Calculated electron affinity, ionisation energy and band gap for films that contain phosphorus

The table below lists electron affinity, ionisation energy and band gap for 17 films that contain phosphorus, calculated with PBEsol in VASP.

\begin{tabular}{lrrrrr}
\hline
crystal & crystal structure & film & electron affinity (eV) & ionisation energy (eV) & band gap (eV) \\
\hline
AlGa3As3P(010) & Cm & 6.0 Å & 5.00 & 5.2 & 0.19 \\
Al3AsP2(11-20) & P3m1 & 5.9 Å & 5.21 & 5.5 & 0.29 \\
B10Sb2P3N5(11-20) & – & 7 Å, Sb at the surface & 4.12 & 4.5 & 0.35 \\
Na3P(0001) & P6\_3/mmc & 8.8 Å & 2.15 & 2.7 & 0.51 \\
In5P3N2(100) & Imm2 & 7.8 Å & 4.38 & 5.2 & 0.86 \\
Ga4SbAsP2(010) & Cm & 8.0 Å & 4.12 & 5.0 & 0.90 \\
AlTlAsP(11-20) & P3m1 & 8.2 Å & 4.21 & 5.2 & 0.97 \\
Ge15P2N18(0001) & – & 8 Å, P at the surface & 4.78 & 5.8 & 1.00 \\
Al6SbAsP4(100) & – & 8 Å, Sb at the surface & 4.39 & 5.5 & 1.11 \\
Al4GaAsP4(010) & Cm & 7.8 Å & 4.41 & 5.6 & 1.20 \\
In2BiP(11-20) & R3m & 4.4 Å & 3.54 & 4.9 & 1.31 \\
Al2AsP(11-20) & P3m1 & 11.9 Å & 3.98 & 5.5 & 1.53 \\
In2AsP(11-20) & P3m1 & 4.2 Å & 3.62 & 5.4 & 1.83 \\
AlInAsP(010) & Cc & 4.1 Å & 3.74 & 5.6 & 1.83 \\
Si2Ge2PN3O2(100) & – & 10 Å, P at the surface & 3.81 & 5.7 & 1.92 \\
Pb2P2S7(001) & C2 & 21.8 Å & 3.85 & 5.8 & 1.92 \\
BiPO4(001) & Cmcm & 10.8 Å & 3.42 & 7.3 & 3.87 \\
\hline
\end{tabular}

Band gap generally follows ionisation energy: crystals whose ionisation energy is higher mostly have a larger band gap. Compare Al3AsP2(11-20) and In2BiP(11-20): Al3AsP2(11-20) has the higher ionisation energy (5.5 eV, 4.9 eV), yet its band gap of 0.29 eV is smaller than that of In2BiP(11-20), 1.31 eV.

Al3AsP2(11-20) and In2AsP(11-20) have nearly the same ionisation energy, 5.5 eV and 5.4 eV, but clearly different band gap: 0.29 eV against 1.83 eV. The largest band gap in the table belongs to BiPO4(001) at 3.87 eV, the smallest to AlGa3As3P(010) at 0.19 eV.